This entry collects the maximum atomic spin moment and density of states near the Fermi level of 9 crystals that contain aluminium. The values are results of PBE calculations performed with VASP. Before these calculations, the structures were relaxed with a different method, PBEsol.

```
crystal      structure  max. spin moment of an atom (μB)  DOS within 0.2 eV of the Fermi level (states/eV per atom)
AlFe2Cu           Pmmm                              2.19                                                        0.6
AlFeCoNi          P4mm                              2.79                                                        0.9
Al2FeB6           C2/m                              1.94                                                        0.2
Al3Co2Ni2         R-3m                              1.14                                                        1.1
AlCoCu            Imma                              0.98                                                        0.6
Mn6AlAgC2       P4/mmm                              3.02                                                        0.7
Cr2AlCuTe6          R3                              2.80                                                        0.5
AlFeO3             R32                              3.87                                                        0.6
Mn3Al2Co3N2       Pmmm                              0.93                                                        0.8
```

At the upper end of the range in maximum atomic spin moment stands AlFeO3, with 3.87 μB. At the lower end stands Mn3Al2Co3N2, with 0.93 μB. The values of the maximum atomic spin moment and those of the density of states near the Fermi level vary independently of one another, as far as this table shows.

Calculations of this kind do not show whether all of these crystals can be made, and some of them exist only on paper.